A table of electron affinity and minimum direct gap for sheets that contain tellurium

Using GPAW 26.7.0 with local orbitals with PBE+D3(BJ), we calculated the electron affinity and minimum direct gap of 11 sheets that contain tellurium. The results are tabulated here.

<table>
<tr><th>crystal</th><th>form</th><th>electron affinity (eV)</th><th>minimum direct gap (eV)</th></tr>
<tr><td>Bi4Sb2Te9</td><td>2 layers</td><td>4.11</td><td>0.56</td></tr>
<tr><td>Bi2TeSe2</td><td>turned 180°, Se over Se</td><td>4.49</td><td>1.11</td></tr>
<tr><td>As2Te3</td><td>single layer</td><td>3.81</td><td>0.94</td></tr>
<tr><td>Sb2Te2S</td><td>2 layers</td><td>4.29</td><td>0.38</td></tr>
<tr><td>InTe</td><td>turned 180°, Te over In</td><td>3.81</td><td>1.12</td></tr>
<tr><td>Sb2Te3</td><td>single layer</td><td>3.77</td><td>0.88</td></tr>
<tr><td>Bi4TeSe5</td><td>2 layers</td><td>4.75</td><td>0.58</td></tr>
<tr><td>Sb4Te3S3</td><td>single layer</td><td>4.38</td><td>0.97</td></tr>
<tr><td>BiSbTe2Se</td><td>single layer</td><td>4.07</td><td>1.15</td></tr>
<tr><td>BiSbTe3</td><td>2 layers</td><td>4.07</td><td>0.53</td></tr>
<tr><td>BiSb3Te6</td><td>2 layers</td><td>4.06</td><td>0.50</td></tr>
</table>

Among all entries, Bi4TeSe5 has the largest electron affinity at 4.75 eV, while Sb2Te3 has the smallest at 3.77 eV. Within this table, electron affinity gives little indication of minimum direct gap. A mean electron affinity of 4.44 eV is found for the 3 crystals that contain selenium. The remaining crystals average 4.04 eV.